We ran SevenNet-0 calculations in SevenNet 0.13.0 on 11 point defects in crystals that contain nitrogen and collected their maximum shift of a host atom and defect formation energy in the table below.

```
crystal     crystal structure                                             defect  max. shift of a host atom (Å)  defect formation energy (eV)
WMoN2                    P3m1         Mo vacancy (site 1 of 2), cell of 31 atoms                          0.165                         0.752
Ga2InN3                  P3m1  Ga-on-In antisite (site 1 of 2), cell of 36 atoms                          0.177                        -1.432
TaN                     P-62m         Ta vacancy (6-fold site), cell of 35 atoms                          0.103                         0.495
Hf2AlN               P6_3/mmc                   H interstitial, cell of 33 atoms                          0.194                         0.022
MoN                  P6_3/mmc         Mo vacancy (site 1 of 2), cell of 31 atoms                          0.195                         0.929
Ge3N4                    P31c                   N interstitial, cell of 29 atoms                          0.262                         3.186
Sc2AlN3                I4/mmm                Al-on-Sc antisite, cell of 30 atoms                          0.122                         1.609
Ti2TaN3                 P-3m1                       Ta vacancy, cell of 47 atoms                          0.142                         0.973
HfTiN2                   Cmmm         Hf vacancy (site 2 of 2), cell of 23 atoms                          0.130                         3.675
SiGeSnN4                   Pm  Sn-on-Ge antisite (site 1 of 2), cell of 28 atoms                          0.342                         1.389
Al2GaIn3N6               P3m1  Ga-on-Al antisite (site 1 of 2), cell of 36 atoms                          0.062                         1.599
```

Plotting the maximum shift of a host atom against the defect formation energy for this set gives no clear pattern. Of all the entries, the Sn-on-Ge antisite in SiGeSnN4 has the largest maximum shift of a host atom, at 0.342 Å, and the Ga-on-Al antisite in Al2GaIn3N6 has the smallest, at 0.062 Å.